**Calculated volume per atom and density of crystals of space group Pm-3m**

For 14 crystals of space group Pm-3m, the volume per atom and density were calculated with PBE in VASP and are given in the table. The mean atomic mass is not a result of the calculations but follows from the formula.

```
crystal   mean atomic mass (u)  volume per atom (Å³)  density (g/cm³)
Bi4Se3                  153.26                 32.70            7.783
Cs                      132.91                127.99            1.724
MgTe4                   106.94                 38.20            4.649
Ba3Mg2                   92.12                 60.87            2.513
Ca4Au                    71.46                 39.13            3.032
LuSc3F                   65.77                 21.01            5.198
LiP4Te3                  64.20                 21.02            5.072
Al3Te3H2                 58.22                 21.63            4.470
LuAuC6                   55.50                 10.57            8.719
Sc3InB                   52.10                 20.67            4.185
K3RuP                    49.87                 45.65            1.814
Si3Se2                   48.44                 25.18            3.194
Na3ScAg                  44.36                 32.89            2.240
Ti3Si2                   39.95                 18.82            3.525
```

A higher density mostly goes with a smaller volume per atom in this table. Compared with Ti3Si2, Bi4Se3 goes against the tendency. Its density is higher (7.783 g/cm³ against 3.525 g/cm³), but its volume per atom is larger (32.70 Å³ against 18.82 Å³). The higher density of Bi4Se3 does not come from a smaller volume per atom, since its volume per atom is the larger one. It comes from heavier atoms. The mean atomic mass is 153.26 u for Bi4Se3 and 39.95 u for Ti3Si2. Since density is mass over volume per atom, this settles the comparison.